The table below lists the density of states near the Fermi level and maximum atomic spin moment of 12 point defects in crystals that contain cobalt, all of which I calculated with r2SCAN in GPAW 26.7.0. All structures were taken from an earlier relaxation with PBEsol.

| crystal | crystal structure | defect | DOS within 0.4 eV of the Fermi level (states/eV per atom) | max. spin moment of an atom (μB) |
|---|---|---|---|---|
| GaCo | CsCl type | Sn-doped, cell of 32 atoms | 0.48 | 0.721 |
| CoPt | R-3m | 25% Zn | 0.85 | 2.067 |
| Fe5Co2NiPt2 | P4/mmm | 20% Ag | 0.54 | 3.157 |
| Al4CoCu2Ir | P4mm | 25% Ge | 0.34 | 0.795 |
| CoSi | CsCl type | Mn-doped, cell of 32 atoms | 0.27 | 3.503 |
| Co | fcc | 12.5% Mn | 0.69 | 3.074 |
| MnAlCo2 | Heusler | 6.25% Ni | 0.58 | 2.855 |
| Al5Co2NiCu2 | P4mm | 20% Si | 0.27 | 0.780 |
| Co3Ru | P6_3/mmc | Ir-doped, cell of 24 atoms | 1.06 | 1.765 |
| Al3CoCu2 | P4/mmm | Cu vacancy, cell of 23 atoms | 0.21 | 0.882 |
| AlCo | P-3m1 | 16.7% Sn | 0.71 | 2.146 |
| Co4WMo | F-43m | 25% Mn | 1.01 | 2.281 |

The maximum atomic spin moment ranges from 0.721 μB for Sn-doped GaCo to 3.503 μB for Mn-doped CoSi. As far as this table shows, the maximum atomic spin moment does not follow the density of states near the Fermi level in any obvious way.